Calculations with PBE in VASP 6.6.1 supplied the maximum atomic spin moment and formation energy shown for the 19 crystals that contain gallium in this table. The mean atomic mass in the table is not a calculated result but follows directly from the chemical formula.

```
crystal               max. spin moment of an atom (μB)  mean atomic mass (u)  formation energy (eV/atom)
La4Ga12Ni (Im-3m)                                 0.00                    85                       −0.55
Zr5Ga3Co (P6_3/mcm)                               0.00                    80                       −0.47
Hf6Al8Ga8Ni7 (Fm-3m)                              0.00                    78                       −0.51
Sc2Ga9Co3 (Cmcm)                                  0.00                    64                       −0.45
Ca2GaNiGe2 (Pnnm)                                 0.00                    59                       −0.46
LaGa2Co2 (P4/nmm)                                 0.01                    79                       −0.37
La2GaCo2B2 (C2/c)                                 0.01                    70                       −0.26
Y4Ga6CoPt6 (Im-3m)                                0.04                   118                       −0.92
HfGa3Ni12 (P4/mmm)                                0.30                    68                       −0.35
V2GaPd2Rh (P-3m1)                                 0.84                    81                       −0.29
V3Ga2In (Pbcm)                                    1.11                    68                        0.04
GaFeGe (Fddd)                                     1.31                    66                       −0.12
Zn2GaCo2Pd5 (C2/m)                                1.74                    85                       −0.25
Li4V2Ga (Pbam)                                    2.15                    28                        0.32
CrGa4 (C2/m)                                      2.59                    66                        0.07
K2GaFeAs2 (Cmce)                                  2.75                    59                       −0.25
Mn5Ga3Pb2 (Cmcm)                                  2.96                    90                        0.21
CaMnGa3 (P4/mmm)                                  3.24                    61                       −0.25
Mn2GaAg4Sn (R-3m)                                 3.92                    91                        0.13
```

The formation energy ranges from −0.92 eV/atom for Y4Ga6CoPt6 to 0.32 eV/atom for Li4V2Ga. There is a broad tendency for the maximum atomic spin moment to follow the formation energy, so that a higher formation energy mostly comes with a larger maximum atomic spin moment. Compare Sc2Ga9Co3 with Y4Ga6CoPt6. The former has the higher formation energy, −0.45 eV/atom against −0.92 eV/atom, but its maximum atomic spin moment is smaller, 0.00 μB against 0.04 μB. Li4V2Ga and CaMnGa3 likewise run against the tendency, since Li4V2Ga combines the higher formation energy of the two, 0.32 eV/atom versus −0.25 eV/atom, with a maximum atomic spin moment of 2.15 μB that is smaller than the 3.24 μB found for CaMnGa3. The 3 crystals that contain manganese have a mean formation energy of 0.03 eV/atom, while the remaining ones average −0.30 eV/atom.